For 9 films that contain germanium I computed surface energy and mean nearest-neighbour distance at the PET-OMat-S level in UPET 0.3.1. The table gives the values.

| crystal | crystal structure | film | surface energy (J/m²) | mean nearest-neighbour distance (Å) |
|---|---|---|---|---|
| BaGe2(110) | I4_1/amd | 10.0 Å | 0.44 | 2.770 |
| GeSb2Te4(10-11) | R-3m | 11.0 Å | 0.19 | 2.849 |
| LaGeSn(100) | I-4m2 | 8.7 Å | 0.59 | 2.839 |
| Ca2Ge(010) | Pnma | 9.6 Å | 0.67 | 2.957 |
| Co2SiGe(100) | P2_1 | 8.9 Å | 1.41 | 2.332 |
| HfTiSi2Ge2(110) | F222 | 8.7 Å | 1.72 | 2.587 |
| SiGeN2O(010) | Cm | 6.0 Å | 1.79 | 1.691 |
| Sc2Ge2Te4Se(010) | Cm | 5.8 Å | 0.10 | 2.719 |
| ScGe(001) | Cmcm | 9.3 Å | 1.16 | 2.676 |

The mean nearest-neighbour distance and the surface energy tend to move in opposite directions: a larger mean nearest-neighbour distance usually comes with a lower surface energy. This does not hold for Ca2Ge(010) and Sc2Ge2Te4Se(010). Although Ca2Ge(010) has the larger mean nearest-neighbour distance (2.957 Å against 2.719 Å), its surface energy of 0.67 J/m² is higher than that of Sc2Ge2Te4Se(010), 0.10 J/m². The 3 crystals that contain silicon have a mean surface energy of 1.64 J/m². The others have a mean of 0.53 J/m².